### Results for crystals that contain platinum: net spin moment per atom, degree of spin polarisation near the Fermi level and density of states near the Fermi level

The table lists the net spin moment per atom, degree of spin polarisation near the Fermi level and density of states near the Fermi level of 9 crystals that contain platinum, calculated with PBE in SIESTA. The geometry of each crystal was taken from a previous relaxation with PBEsol. Unlike the other columns, the mean atomic mass comes from the formula alone and was not calculated.

```
crystal            net moment per atom (μB)  degree of spin polarisation (%)  mean atomic mass (u)  DOS within 0.2 eV of the Fermi level (states/eV per atom)
Ni2Pt (P-3m1)                           0.6                             76.2                 104.2                                                      1.547
Fe6PdPt (P4/mmm)                        2.1                             66.6                  79.6                                                      1.027
Co5Ni4Pt (P3m1)                         1.2                             68.4                  72.5                                                      1.014
MnAl2CoPt4 (R-3m)                       0.7                             54.0                 118.5                                                      0.891
Fe2Ni2Pt (Cm)                           1.4                             61.2                  84.8                                                      0.864
Co5CuPt2 (P3m1)                         1.1                             61.5                  93.5                                                      0.864
Fe2Ni4PdPt (Pmmm)                       1.2                             60.3                  81.0                                                      0.724
FePt (Imm2)                             1.6                             48.4                 125.5                                                      0.720
Fe3Ni3Pt2 (Pmmm)                        1.4                             46.0                  91.7                                                      0.647
```

With 1.547 states/eV per atom, the density of states near the Fermi level of Ni2Pt is the highest in the table. The density of states near the Fermi level of Fe3Ni3Pt2, 0.647 states/eV per atom, is the lowest. There is a general trend in the table. When the density of states near the Fermi level is higher, the degree of spin polarisation near the Fermi level is in most cases higher as well. Not every pair follows the tendency. MnAl2CoPt4 has the higher density of states near the Fermi level (0.891 states/eV per atom, compared with 0.864 states/eV per atom for Fe2Ni2Pt), yet its degree of spin polarisation near the Fermi level is lower (54.0 %, compared with 61.2 %). The 5 crystals that contain iron have a mean density of states near the Fermi level of 0.796 states/eV per atom. For the others, the mean is 1.079 states/eV per atom.